None of the numbers below were measured. The mean nearest-neighbour distance and density of these 14 crystals of three elements were calculated with LDA in GPAW. The mean atomic mass is not a calculated result. It follows directly from each crystal's formula.

```
crystal,structure,mean atomic mass (u),mean nearest-neighbour distance (Å),density (g/cm³)
KYTe2,R-3m,95.80,3.12,4.88
ZrCdAg2,Heusler,104.84,2.85,9.80
Ge3SnTe4,R3m,105.88,2.84,6.57
Li2CuSb,F-43m,49.80,2.67,5.63
GaInSe3,P6_3/mmc,84.29,2.56,5.84
Ga2SbAs3,P3m1,81.00,2.48,5.30
ZnHgSe2,R3m,105.98,2.47,7.15
HfCo2Si2,I4/mmm,70.51,2.33,9.20
Ta3WC4,C2/c,96.84,2.18,15.25
MgZn3O4,Pm-3m,35.56,2.10,6.40
CdCu2O4,I4_1/amd,43.36,1.87,6.26
B3AsN2,P-6m2,22.56,1.66,3.17
GaPO4,I-4,27.45,1.59,3.16
InHO2,Pmn2_1,36.96,1.43,6.43
```

KYTe2 has the largest mean nearest-neighbour distance in the table, at 3.12 Å, and InHO2 the smallest, at 1.43 Å. The mean nearest-neighbour distance generally follows the mean atomic mass. Crystals with a higher mean atomic mass mostly show a larger mean nearest-neighbour distance, even if not all of them do. Ta3WC4 and Li2CuSb go against this trend. Ta3WC4 has the higher mean atomic mass (96.84 u against 49.80 u), yet its mean nearest-neighbour distance is smaller, at 2.18 Å against 2.67 Å.